**Table of lattice parameter a and density for crystals of space group I4/m that contain nitrogen**

The values in this table are calculated lattice parameter a and density for 12 crystals of space group I4/m that contain nitrogen, obtained with PBEsol as implemented in Quantum ESPRESSO. The column of mean atomic mass is derived from the formula alone and involves no calculation.

| crystal | a (Å) | mean atomic mass (u) | density (g/cm³) |
|---|---|---|---|
| Hf5CN4 | 7.154 | 96 | 13.813 |
| ZrW4N5 | 6.908 | 90 | 14.135 |
| Ta4N5 | 6.817 | 88 | 13.330 |
| ZrHf4N5 | 7.127 | 88 | 12.685 |
| Zr4HfN5 | 7.183 | 61 | 8.703 |
| Zr5CN4 | 7.245 | 52 | 7.257 |
| Sc4InN5 | 7.129 | 36 | 5.303 |
| ZrTi4N5 | 6.768 | 35 | 5.946 |
| YSc4N5 | 7.189 | 34 | 4.768 |
| Sc4GaN5 | 6.992 | 32 | 4.888 |
| Ti5CN4 | 6.682 | 31 | 5.425 |
| Sc4AlN5 | 6.938 | 28 | 4.319 |

The largest lattice parameter a in the table belongs to Zr5CN4, at 7.245 Å, and the smallest to Ti5CN4, at 6.682 Å. The lattice parameter a and the mean atomic mass show no clear relation in this table. The lattice parameter a hardly differs between ZrHf4N5 (7.127 Å) and Sc4InN5 (7.129 Å), while the mean atomic mass does: 88 u against 36 u. The mean lattice parameter a is 7.155 Å for the 3 crystals that contain hafnium and 6.963 Å for the others.